Using RPBE as implemented in SIESTA, the mean nearest-neighbour distance and minimum direct gap of 10 crystals of two elements were calculated. The results are shown below. The column for mean atomic mass needs no calculation, since it follows from the chemical formula.

| crystal | mean atomic mass (u) | mean nearest-neighbour distance (Å) | minimum direct gap (eV) |
|---|---|---|---|
| SiO2 (P3_221) | 20 | 1.641 | 6.002 |
| AlN (NiAs type) | 20 | 2.088 | 4.673 |
| Si3N4 (P6_3/m) | 20 | 1.754 | 4.338 |
| ZrO2 (P4_2/nmc) | 41 | 2.087 | 4.034 |
| SiC (P6_3mc) | 20 | 1.906 | 3.393 |
| GeO2 (P3_221) | 35 | 1.804 | 2.910 |
| Mg2Si (antifluorite) | 26 | 2.788 | 1.840 |
| SiGe (zinc blende) | 50 | 2.457 | 1.133 |
| YN (rock salt) | 51 | 2.470 | 0.696 |
| SiSn (C2/c) | 73 | 2.531 | 0.277 |

At 2.788 Å, the mean nearest-neighbour distance of Mg2Si is the largest listed here. The smallest value, 1.641 Å, is that of SiO2. Crystals with a larger mean nearest-neighbour distance mostly have a smaller minimum direct gap. AlN goes against this trend. Its mean nearest-neighbour distance is larger than that of GeO2, 2.088 Å against 1.804 Å. Yet its minimum direct gap is larger, 4.673 eV against 2.910 eV.